# Computed density of states near the Fermi level, density and formation energy for a set of crystals of two elements

Listed in the table are the density of states near the Fermi level, density and formation energy of 16 crystals of two elements, computed with PBEsol using the GPAW 26.7.0 code. The mean atomic mass in the table is not a calculated result. It follows directly from the chemical formula.

| crystal | structure | DOS within 0.2 eV of the Fermi level (states/eV per atom) | density (g/cm³) | formation energy (eV/atom) | mean atomic mass (u) |
|---|---|---|---|---|---|
| Ta3Ag | Pm-3n | 1.469 | 15.5 | 0.22 | 162.68 |
| TaNb | P4/nmm | 1.425 | 12.9 | 0.00 | 136.93 |
| TaMo2 | P-3m1 | 0.506 | 12.9 | −0.11 | 124.28 |
| Ag2Sn | R-3m | 0.288 | 9.5 | 0.05 | 111.48 |
| InAg | CsCl type | 0.391 | 9.3 | 0.03 | 111.34 |
| GeSn | Pmna | 0.102 | 5.6 | 0.05 | 95.67 |
| CoAg | NiAs type | 1.108 | 10.0 | 0.45 | 83.40 |
| HfSi2 | Fddd | 0.307 | 8.2 | −0.61 | 78.22 |
| Cu3Ag | Cu3Au type | 0.307 | 9.7 | 0.07 | 74.63 |
| Cu3Mo | P-6m2 | 0.639 | 9.4 | 0.20 | 71.65 |
| CoGe | C2/m | 0.564 | 8.5 | −0.29 | 65.78 |
| AlCu3 | P4/mmm | 0.297 | 7.5 | −0.19 | 54.41 |
| Cr3Si | Pm-3n | 0.690 | 6.8 | −0.39 | 46.02 |
| Li5Sn2 | R-3m | 0.167 | 3.6 | −0.43 | 38.87 |
| TiAl2 | fluorite | 0.650 | 2.9 | 0.28 | 33.94 |
| Al5Co | P4/mmm | 0.425 | 3.7 | −0.20 | 32.31 |

- Of all the crystals in the table, Ta3Ag has the highest density, at 15.5 g/cm³, and TiAl2 the lowest density, at 2.9 g/cm³.
- A higher mean atomic mass and a higher density tend to go together in these crystals, even if not every crystal fits the pattern.
- Not every pair follows this pattern. Compare GeSn and Cu3Mo: GeSn has the higher mean atomic mass, 95.67 u to 71.65 u, and still its density, 5.6 g/cm³, is lower than the 9.4 g/cm³ of Cu3Mo.
- The lower density of GeSn compared with Cu3Mo comes from the larger space its atoms occupy, 28.40 Å³ per atom against 12.62 Å³. This is enough to overcome the heavier atoms of GeSn, because density is simply mass per atom divided by volume per atom.
- InAg and Cu3Ag likewise do not follow this pattern. With 111.34 u, InAg has a higher mean atomic mass than Cu3Ag, which has 74.63 u, but the density of InAg (9.3 g/cm³) is lower than that of Cu3Ag (9.7 g/cm³).
- Even with heavier atoms, InAg ends up less dense than Cu3Ag. Its volume per atom is 19.90 Å³, compared with 12.81 Å³ for Cu3Ag. As density is the ratio of mean atomic mass to volume per atom, the larger volume of InAg explains the result.
- If we separate out the 3 crystals that contain tantalum, their density averages 13.8 g/cm³, against 7.3 g/cm³ for the others.